## Calculated Young's modulus and bulk modulus for crystals of space group Imm2

The table covers 8 crystals of space group Imm2. Its columns give the Young's modulus and bulk modulus, computed with PET-OMat-S in UPET 0.3.1.

```
crystal     Young's modulus (GPa)  bulk modulus (GPa)
In5AsP3N                    82.62                  63
LaNdAl2Si2                 130.29                  80
Si2GeSnC2                  151.42                  92
Ta5VC3N3                   400.90                 281
Al4InSb5                    63.86                  45
ZrHf2CN2                   377.90                 238
SiC                        323.98                 190
TiTa3NbC5                  440.05                 299
```

The Young's modulus ranges from 63.86 GPa for Al4InSb5 to 440.05 GPa for TiTa3NbC5. The order by bulk modulus and the order by Young's modulus are identical here.

Bear in mind that some of these crystals exist only on paper. Calculations of this kind cannot show which ones can be made.